## Computed ionisation energy, minimum direct gap and electron affinity in films that contain sulfur

For this exercise I calculated the ionisation energy, minimum direct gap and electron affinity of 10 films that contain sulfur with PBE+D4, running CP2K, and collected the results in the table below. I took crystal structures that had already been relaxed with PBEsol.

| crystal | crystal structure | film | ionisation energy (eV) | minimum direct gap (eV) | electron affinity (eV) |
|---|---|---|---|---|---|
| Na2S(001) | Pnma | 12.5 Å | 3.882 | 1.87 | 2.0 |
| CsAg3S2(100) | C2/m | 14.6 Å | 3.971 | 0.53 | 3.4 |
| BaCa2S3(11-20) | P-3m1 | 4.1 Å | 4.700 | 2.88 | 1.8 |
| ZnS(10-10) | P6_3mc | 4.4 Å | 4.874 | 0.77 | 4.1 |
| Au2S3(010) | Fdd2 | 7.1 Å | 5.247 | 0.53 | 4.8 |
| Zn2HgSeS2(100) | Imm2 | 5.9 Å | 5.708 | 1.68 | 4.0 |
| Mg3Te2S(11-20) | P3m1 | 4.4 Å | 5.923 | 2.66 | 3.3 |
| Zn3SeS2(100) | Imm2 | 3.9 Å | 5.978 | 2.77 | 3.2 |
| Zn2SeS(11-20) | P3m1 | 7.8 Å | 6.003 | 2.48 | 3.5 |
| CdZnS2(11-20) | P3m1 | 7.9 Å | 6.147 | 2.25 | 3.9 |

I see a tendency for electron affinity and minimum direct gap to move in opposite directions, with some exceptions. Compare Zn2HgSeS2(100) with CsAg3S2(100): with electron affinity values of 4.0 eV and 3.4 eV, the electron affinity of Zn2HgSeS2(100) is larger. Its minimum direct gap, however, is larger, at 1.68 eV against 0.53 eV.